### Comparing net spin moments per atom across crystals of three elements

We calculated the net spin moments per atom of 12 crystals of three elements with HSE03. The calculations were run in VASP 6.6.1. The results are in the table. The structures used here come from an earlier relaxation with PBEsol. The column with the mean atomic mass needs no calculation. The formula is enough to find it.

```
crystal   structure  mean atomic mass (u)  net moment per atom (μB)
PrTaTe       P4/nmm                149.82                     0.674
CaMnBi2      P4/nmm                128.24                     0.000
GdLuO3         P3m1                 76.04                     1.400
LaGdO3         P3m1                 68.83                     1.400
Cd2Re2O7      Fd-3m                 64.48                     0.364
Cs2MoCl6      Fm-3m                 63.83                     0.222
Mn2ZnS3        Immm                 45.24                     1.666
FeAgF4         Cmmm                 39.95                     0.000
NbVO4          Pmma                 34.64                     0.333
Cr3SnO8        C2/m                 33.56                     0.500
V3MoO8         P2/m                 31.40                     0.333
LiVF4        I4_1md                 22.31                     0.333
```

In this table, the mean atomic mass and the net spin moment per atom do not seem to be related.